Table of calculated density of states near the Fermi level, defect formation energy, outward shift of the neighbours and maximum shift of a host atom: tin vacancies

This table gives calculated values, not measured ones: the density of states near the Fermi level, defect formation energy, outward shift of the neighbours and maximum shift of a host atom of 11 tin vacancies, obtained with PBE in VASP.

```
crystal     crystal structure                                      defect  DOS within 0.4 eV of the Fermi level (states/eV per atom)  defect formation energy (eV)  mean outward shift of neighbours (Å)  max. shift of a host atom (Å)
Nb3Sn                   Pm-3n                Sn vacancy, cell of 31 atoms                                                      1.207                           4.3                                -0.038                          0.040
LuNi4Sn                 F-43m                Sn vacancy, cell of 23 atoms                                                      0.936                           1.4                                -0.026                          0.350
Ti2SnC               P6_3/mmc                Sn vacancy, cell of 31 atoms                                                      0.560                           1.7                                -0.001                          0.041
TaSiSnC                  Pmm2                Sn vacancy, cell of 31 atoms                                                      0.445                           0.0                                -0.505                          1.507
In2Ag4SnSb               Pmm2                Sn vacancy, cell of 31 atoms                                                      0.377                           0.1                                -0.353                          1.361
ZnSnBi2                   R3m                Sn vacancy, cell of 27 atoms                                                      0.375                           1.3                                -0.657                          1.236
Sn                    diamond                Sn vacancy, cell of 31 atoms                                                      0.351                           1.9                                -0.596                          0.596
CdPt2Sn                 P-6m2                Sn vacancy, cell of 31 atoms                                                      0.349                           2.9                                 0.038                          0.063
Cu2AuSn                  Amm2  Sn vacancy (site 2 of 2), cell of 31 atoms                                                      0.341                           0.5                                -0.261                          1.610
Si2Ge3Sn                 P3m1                Sn vacancy, cell of 23 atoms                                                      0.256                           1.7                                -0.378                          0.594
Si3Sn                   P-6m2                Sn vacancy, cell of 31 atoms                                                      0.175                           1.9                                -0.823                          2.827
```

In general, the maximum shift of a host atom falls as the outward shift of the neighbours rises, although not in every case. Counter to this tendency, the maximum shift of a host atom of the Sn vacancy in Cu2AuSn (1.610 Å) is larger than that of the Sn vacancy in Sn (0.596 Å), even though the outward shift of the neighbours of the Sn vacancy in Cu2AuSn is larger (-0.261 Å vs -0.596 Å). Among the 3 crystals that contain silicon, the mean outward shift of the neighbours is -0.569 Å, against -0.237 Å for all other entries. The defect energies refer to neutral defects, with atoms exchanged with the pure elements.